The following table collects calculated minimum direct gaps for 10 crystals that contain germanium. We obtain them with PBE in GPAW. A relaxation with PBEsol precedes these calculations and supplies the structures. The calculations do not produce the mean atomic mass. It follows from the formula.

```
crystal             mean atomic mass (u)  minimum direct gap (eV)
Li2GeN2 (I4/mmm)                    22.9                      2.4
Ca2GeO4 (I4/mmm)                    31.0                      3.8
SiGe3O8 (Immm)                      31.2                      2.3
Mg2GeSnN4 (Pc)                      37.0                      1.9
ZrGeO4 (Cmmm)                       38.0                      1.4
Si2Ge (C2/m)                        42.9                      1.1
ZrHfGe2O6 (P4/mmm)                  51.1                      1.5
Ge5SnS6 (Pm)                        56.2                      0.2
Si2GeSn (P31m)                      61.9                      0.4
GeSnPb2S6 (Amm2)                    79.8                      1.2
```

The minimum direct gap ranges from 0.2 eV for Ge5SnS6 to 3.8 eV for Ca2GeO4. As a rule, the mean atomic mass is lower where the minimum direct gap is larger.

GeSnPb2S6 runs against this tendency: its minimum direct gap is larger than that of Ge5SnS6 (1.2 eV against 0.2 eV), yet its mean atomic mass is higher (79.8 u against 56.2 u). On average, the minimum direct gap is 0.9 eV for the 4 crystals that contain tin and 2.1 eV for the rest.